Table of maximum gap near the Fermi level, outward shift of the neighbours and maximum shift of a host atom for tin vacancies in crystals that contain sulfur

Each row gives one of 10 tin vacancies in crystals that contain sulfur, with the maximum gap near the Fermi level, outward shift of the neighbours and maximum shift of a host atom calculated with PBE in VASP.

```
crystal	crystal structure	defect	max. gap near the Fermi level (eV)	mean outward shift of neighbours (Å)	max. shift of a host atom (Å)
Sn4Pb2Se3S3	Pm	Sn vacancy (site 4 of 4), cell of 23 atoms	0.21	0.1	0.2
Sn3Te2S	P-3m1	Sn vacancy (next to 3 S and 3 Te), cell of 23 atoms	0.27	0.1	0.4
SnPb2SeS2	P3m1	Sn vacancy, +1% biaxial strain in the (0001) plane, cell of 23 atoms	0.32	0.1	0.3
Ge3SnSe3S	R3m	Sn vacancy, cell of 31 atoms	0.37	0.0	0.6
GeSn2Te2S	P3m1	Sn vacancy (3-fold site), cell of 23 atoms	0.43	0.3	0.4
SnSeS	Imma	Sn vacancy (next to 4 S and 2 Se), cell of 23 atoms	0.45	-0.2	0.8
SnPbTeS	R3m	Sn vacancy, cell of 27 atoms	0.51	0.1	0.3
TiSn3Se2S6	Cm	Sn vacancy (next to 5 S and 1 Se), cell of 23 atoms	0.56	-0.1	1.1
TiSn3S8	R-3m	Sn vacancy, cell of 23 atoms	0.78	-0.2	0.9
Sn2SeS3	Ima2	Sn vacancy (next to 4 S and 2 Se), cell of 23 atoms	0.85	0.3	1.1
```

The maximum shift of a host atom and the maximum gap near the Fermi level mostly rise together across the table. The Sn vacancy in Ge3SnSe3S runs against this: its maximum shift of a host atom is larger than that of the Sn vacancy in SnPbTeS (0.6 Å against 0.3 Å), yet its maximum gap near the Fermi level is smaller (0.37 eV against 0.51 eV). The 3 crystals that contain lead have a mean maximum gap near the Fermi level of 0.35 eV. The others average 0.53 eV.